The table below lists the density of states near the Fermi level and net spin moment per atom of 10 crystals of three elements, calculated with PBE in FLEUR. No calculation lies behind the mean atomic mass, which is determined by the composition given in the formula.

```json
[
  {"crystal": "FeCoPd2 (I-4m2)", "DOS within 0.2 eV of the Fermi level (states/eV per atom)": 1.1, "mean atomic mass (u)": 81.90, "net moment per atom (μB)": 1.4},
  {"crystal": "MnFeNi6 (Fm-3m)", "DOS within 0.2 eV of the Fermi level (states/eV per atom)": 0.7, "mean atomic mass (u)": 57.87, "net moment per atom (μB)": 1.2},
  {"crystal": "MnCuHg2 (P4/mmm)", "DOS within 0.2 eV of the Fermi level (states/eV per atom)": 0.6, "mean atomic mass (u)": 129.92, "net moment per atom (μB)": 1.0},
  {"crystal": "SrMnPb2 (I4/mmm)", "DOS within 0.2 eV of the Fermi level (states/eV per atom)": 0.8, "mean atomic mass (u)": 139.24, "net moment per atom (μB)": 0.9},
  {"crystal": "Co2NiCu3 (P-3m1)", "DOS within 0.2 eV of the Fermi level (states/eV per atom)": 0.8, "mean atomic mass (u)": 61.20, "net moment per atom (μB)": 0.7},
  {"crystal": "MnAl2W (P4/mmm)", "DOS within 0.2 eV of the Fermi level (states/eV per atom)": 0.6, "mean atomic mass (u)": 73.19, "net moment per atom (μB)": 0.6},
  {"crystal": "FeNi4Ru3 (R-3m)", "DOS within 0.2 eV of the Fermi level (states/eV per atom)": 1.5, "mean atomic mass (u)": 74.23, "net moment per atom (μB)": 0.5},
  {"crystal": "SrRuO3 (I4/mcm)", "DOS within 0.2 eV of the Fermi level (states/eV per atom)": 0.5, "mean atomic mass (u)": 47.34, "net moment per atom (μB)": 0.4},
  {"crystal": "Al5Co4Ni (P4/m)", "DOS within 0.2 eV of the Fermi level (states/eV per atom)": 0.5, "mean atomic mass (u)": 42.93, "net moment per atom (μB)": 0.1},
  {"crystal": "Ti3Al3Ru2 (Pmm2)", "DOS within 0.2 eV of the Fermi level (states/eV per atom)": 0.8, "mean atomic mass (u)": 53.34, "net moment per atom (μB)": 0.1}
]
```

The 3 crystals that contain aluminium have a mean net spin moment per atom of 0.3 μB, while the remaining ones average 0.9 μB. On the whole, the net spin moment per atom follows the mean atomic mass. Where the mean atomic mass is higher, the net spin moment per atom is usually larger too.

Not every pair follows it, however. For FeNi4Ru3 the mean atomic mass is 74.23 u and for MnFeNi6 it is 57.87 u, so FeNi4Ru3 has the higher mean atomic mass, but its net spin moment per atom of 0.5 μB is smaller than the 1.2 μB found for MnFeNi6. Another departure from the trend appears with SrMnPb2 and FeCoPd2. Although the mean atomic mass of SrMnPb2 is higher (139.24 u compared with 81.90 u for FeCoPd2), its net spin moment per atom (0.9 μB) is smaller than that of FeCoPd2 (1.4 μB).